## Table of outward shift of the neighbours, maximum shift of a host atom and defect formation energy for fluorine vacancies

This table covers outward shift of the neighbours, maximum shift of a host atom and defect formation energy for 9 fluorine vacancies. The numbers come from calculations. They were run in SevenNet with SevenNet-0.

```
crystal  crystal structure                                     defect  mean outward shift of neighbours (Å)  max. shift of a host atom (Å)  defect formation energy (eV)
Sc3C2F               P-3m1                F vacancy, cell of 23 atoms                                 0.024                           0.04                         5.388
K3CO3F                R-3c                F vacancy, cell of 31 atoms                                 0.109                           0.11                         5.099
BaClF               P4/nmm                F vacancy, cell of 23 atoms                                 0.131                           0.13                         4.854
PbClF               P4/nmm                F vacancy, cell of 23 atoms                                 0.132                           0.15                         3.796
Y3Si2F               P-4m2                F vacancy, cell of 23 atoms                                 0.064                           0.20                         4.880
MgZn3F8               Immm  F vacancy (site 2 of 3), cell of 35 atoms                                 0.160                           0.21                         4.203
CdF2                     –         F vacancy, sheet, cell of 35 atoms                                 0.332                           0.42                         3.830
BaCuF4              Cmc2_1  F vacancy (site 1 of 4), cell of 23 atoms                                −0.103                           0.46                         2.633
Rb2SnF6                P-3                F vacancy, cell of 26 atoms                                 0.115                           0.50                         3.943
```

The top value of the defect formation energy belongs to the F vacancy in Sc3C2F: 5.388 eV. The bottom value belongs to the F vacancy in BaCuF4: 2.633 eV. The defect formation energy and the maximum shift of a host atom tend to move in opposite directions. A higher defect formation energy usually comes with a smaller maximum shift of a host atom. Not every pair fits. The F vacancy in MgZn3F8 has the higher defect formation energy, 4.203 eV compared with 3.796 eV for the F vacancy in PbClF. Its maximum shift of a host atom, 0.21 Å, is larger than the 0.15 Å of the F vacancy in PbClF. Two conventions apply. The defects are neutral. Atoms are exchanged with the pure elements.